For 12 point defects in crystals that contain carbon, the change in volume per atom, substitution energy and distance to the site's neighbours below were computed with SevenNet-l3i5 using SevenNet.

| crystal | crystal structure | defect | change in volume (%) | substitution energy (eV) | mean distance to neighbours (Å) |
|---|---|---|---|---|---|
| VSi3C4 | P3m1 | B-doped, cell of 32 atoms | 1.3 | 1.364 | 1.9974 |
| HfNbCN | R3m | W-doped, cell of 28 atoms | -0.1 | 1.901 | 2.2177 |
| TaNbC | P3m1 | Zr-doped, cell of 27 atoms | 1.2 | 0.034 | 2.2778 |
| Zr4C3N | Pm-3m | F-doped, cell of 32 atoms | 0.2 | -2.948 | 2.4719 |
| Si3GePb3C5 | P3m1 | Sb-doped, cell of 36 atoms | -1.0 | -1.421 | 2.1180 |
| SiC | Pmm2 | N-doped, cell of 48 atoms | 2.5 | -0.658 | 1.6019 |
| Si5SnC6 | P3m1 | Al-doped, cell of 48 atoms | -1.6 | -2.615 | 1.9850 |
| TaNbC2 | P4/mmm | Zr-doped, cell of 32 atoms | 0.8 | -0.853 | 2.2736 |
| SiC3 | P3m1 | In-doped, cell of 36 atoms | 2.1 | 3.963 | 2.1396 |
| TiSiC2 | P3m1 | Nb-doped, cell of 48 atoms | 0.4 | 0.628 | 2.0487 |
| TiC | rock salt | O-doped, cell of 32 atoms | -0.5 | -4.489 | 2.2063 |
| ZrTa4C5 | R-3m | Mn-doped, cell of 40 atoms | -1.2 | 3.380 | 2.2456 |

- The largest distance to the site's neighbours belongs to F-doped Zr4C3N (2.4719 Å), the smallest to N-doped SiC (1.6019 Å).
- The distance to the site's neighbours does not follow the change in volume per atom in any clear way here.
- Averaged over the 6 crystals that contain silicon, the distance to the site's neighbours is 1.9818 Å, against 2.2822 Å for the remainder.

Neutral defects only, and atoms are exchanged with the pure elements.